**The electron affinity, minimum direct gap and ionisation energy of films that contain indium**

The values in the table are the electron affinity, minimum direct gap and ionisation energy of 11 films that contain indium, each calculated with HSE06 in VASP. All crystal structures had been relaxed beforehand using r2SCAN.

| crystal | crystal structure | film | electron affinity (eV) | minimum direct gap (eV) | ionisation energy (eV) |
|---|---|---|---|---|---|
| In2AsP(11-20) | R3m | 4.2 Å | 3.29 | 2.429 | 5.65 |
| GaInS3(100) | C2/m | 8.0 Å | 4.88 | 2.777 | 7.51 |
| Al2InSb3(100) | I-4m2 | 11.1 Å | 3.96 | 1.588 | 5.10 |
| In3SbAsP(010) | Imm2 | 8.9 Å | 3.80 | 1.274 | 5.08 |
| In5Sb3As2(11-20) | R3m | 6.7 Å | 4.24 | 1.122 | 5.10 |
| InSb(110) | zinc blende | 4.7 Å | 3.49 | 1.982 | 5.19 |
| In3Sb2As(010) | Imm2 | 13.5 Å | 4.04 | 0.910 | 4.95 |
| InCdSbS(11-20) | R3m | 8.8 Å | 3.65 | 1.828 | 5.48 |
| In2SbAs(11-20) | P3m1 | 8.9 Å | 3.75 | 1.518 | 5.27 |
| GaInAs2(11-20) | P3m1 | 6.2 Å | 4.14 | 1.944 | 5.64 |
| In3As2P(100) | I-4m2 | 6.4 Å | 4.29 | 1.591 | 5.37 |

The largest electron affinity belonged to GaInS3(100) (4.88 eV), the smallest to In2AsP(11-20) (3.29 eV). In this table, the minimum direct gap and the electron affinity showed no clear relation to each other.